# Calculated band gaps across crystals of space group Imma

For 7 crystals of space group Imma, the table gives the band gaps that VASP 6.6.1 yields at the TPSS level. We take the crystal structures as relaxed with PBE and do not relax them again. The mean atomic mass does not come from the calculations but follows from the formula.

| crystal | band gap (eV) | mean atomic mass (u) |
|---|---|---|
| Ge2SiN4 | 2.4 | 32.8 |
| BaPbO3 | 0.2 | 78.5 |
| FeCo | 0.0 | 57.4 |
| TiBe | 0.0 | 28.4 |
| MgSnO2 | 1.9 | 43.8 |
| SrSnO3 | 1.8 | 50.9 |
| Na2BiSbSe4 | 1.1 | 86.6 |

In this table, the mean atomic mass and the band gap show no clear relation.